We calculated the ionisation energy, energy above the bulk, electron affinity and mean nearest-neighbour distance of 6 sheets that contain chromium. The method was rVV10, and the program was the unnamed code.

\begin{tabular}{lrrrrr}
\hline
crystal & form & ionisation energy (eV) & energy above the bulk (J/m²) & electron affinity (eV) & mean nearest-neighbour distance (Å) \\
\hline
CrSBr & single layer & 6.0 & 0.3 & 5.42 & 2.45 \\
CrClO & 2 layers & 5.9 & 0.3 & 5.09 & 2.11 \\
CrCl3 & single layer & 6.9 & 0.3 & 4.97 & 2.37 \\
Cr2SiGeSe6 & 2 layers & 5.7 & 0.4 & 4.91 & 2.41 \\
Cr2SiGeTe6 & single layer & 5.1 & 0.4 & 4.69 & 2.59 \\
CrSiTe3 & 3 layers & 5.2 & 0.4 & 4.63 & 2.56 \\
\hline
\end{tabular}

Of all crystals listed, CrCl3 has the highest ionisation energy (6.9 eV). Cr2SiGeTe6 has the lowest ionisation energy (5.1 eV). In this table, the energy above the bulk mostly falls as the ionisation energy rises. A few crystals may depart from this. The mean ionisation energy is 5.3 eV for the 3 crystals that contain silicon. It is 6.3 eV for all other crystals listed.